I ran PBEsol calculations in the unnamed plane-wave code on 13 crystals of space group I4mm that contain germanium to get their bulk modulus, lattice parameter a and density of states near the Fermi level. The table gives the results. Calculations like these do not show whether all of these crystals can be made, and some of them exist only on paper.

| crystal | bulk modulus (GPa) | a (Å) | DOS within 0.2 eV of the Fermi level (states/eV per atom) |
|---|---|---|---|
| TaWGe | 223.3 | 3.33 | 0.73 |
| TiWGe | 197.7 | 3.30 | 0.47 |
| Ti3TaGe2 | 157.2 | 3.63 | 0.74 |
| HfTi3Ge2 | 137.1 | 3.69 | 0.91 |
| ZrTi3Ge2 | 135.1 | 3.71 | 0.93 |
| SrRhGe3 | 90.7 | 4.43 | 0.35 |
| BaPdSiGe2 | 84.4 | 4.50 | 0.38 |
| BaAuSi2Ge | 79.0 | 4.53 | 0.23 |
| SrAuGe3 | 75.1 | 4.56 | 0.25 |
| SrCuGe3 | 72.7 | 4.43 | 0.23 |
| BaAl2AuGe | 71.1 | 4.43 | 0.30 |
| SrAgGe3 | 66.6 | 4.53 | 0.26 |
| SrMg2InGe | 43.9 | 4.53 | 0.28 |

As a rule, a higher bulk modulus goes with a smaller lattice parameter a in this table. An exception I find is BaAuSi2Ge, whose bulk modulus (79.0 GPa) is higher than that of BaAl2AuGe (71.1 GPa) while its lattice parameter a (4.53 Å) is larger than that of BaAl2AuGe (4.43 Å).

A further exception appears when I compare BaPdSiGe2 with SrCuGe3. BaPdSiGe2 has the higher bulk modulus of the two, 84.4 GPa against 72.7 GPa, yet the lattice parameter a of BaPdSiGe2 is larger, with 4.50 Å against 4.43 Å for SrCuGe3. For the 4 entries that contain titanium, the mean bulk modulus comes to 156.8 GPa, compared with 89.6 GPa for all others. The series SrCuGe3 72.7 GPa, SrAgGe3 66.6 GPa, SrAuGe3 75.1 GPa shows no consistent direction in the bulk modulus. The highest bulk modulus here belongs to TaWGe, at 223.3 GPa. At the other end is SrMg2InGe, with 43.9 GPa.